## Table of density and effective hole mass for crystals that contain oxygen

Density and effective hole mass were calculated for 13 crystals that contain oxygen with PBEsol in VASP 6.6.1 and are collected below.

```
crystal	structure	density (g/cm³)	hole mass (mₑ)
La2LuAlO6	C2/m	7.593	1.357
BaHfBi2O6	R32	8.337	0.482
MgTiO3	Imma	3.954	0.933
Ba2TiPbO6	Amm2	7.155	1.221
ZrGa2PbO6	R32	7.871	1.431
CaMg2Hg3O6	C2/m	7.511	1.252
AlGaO3	R-3c	5.208	0.774
HgPtO2	P2_1/c	11.935	0.817
MgSn3O4	Pm	4.865	0.908
Sr2TeSeO6	Pm	5.051	0.833
Si3GeO8	P2/m	4.782	1.232
Ta2Zn2O7	Fd-3m	7.634	1.216
LaB2ClO4	P-1	4.066	2.308
```

Checked effective hole mass against density: no clear connection in these data.